Point defects in crystals that contain mercury compared by change in volume per atom and distance to the site's neighbours

Below are 10 point defects in crystals that contain mercury. For each, the table gives change in volume per atom and distance to the site's neighbours, calculated with WC in SIESTA.

```
crystal      crystal structure                                                               defect  change in volume (%)  mean distance to neighbours (Å)
ZnHgSeS                     Cm                    12.5% Au, −3% biaxial strain in the (10-10) plane                  0.67                           2.5598
Zn3HgTe2S2                  Cm                                                             12.5% Br                 −0.15                           2.7440
ZnHgS2                  P6_3mc                                           In-doped, cell of 32 atoms                  1.03                           2.5244
HgCdTe2                    R3m                                                               25% In                  2.07                           2.8945
Cd2HgTe3                  P3m1                                                             12.5% Ga                  0.25                           2.7698
CdHg4S5                   Imm2                                                               20% As                  1.48                           2.6081
CaHgSO                  P6_3mc  Y-doped, +1.6% biaxial strain in the (0001) plane, cell of 32 atoms                  0.36                           2.2058
ZnHgSn2Sb4                 I-4                                                               20% Tl                  1.04                           2.8949
CsHgSb                P6_3/mmc                                           Te-doped, cell of 24 atoms                  0.25                           2.9604
ZnCd2HgSe3S                 Pm                                           Sb-doped, cell of 32 atoms                  0.25                           2.6890
```

No clear link between change in volume per atom and distance to the site's neighbours appears here. At the top of the range is Te-doped CsHgSb, with the largest distance to the site's neighbours: 2.9604 Å. At the bottom is Y-doped CaHgSO, with 2.2058 Å.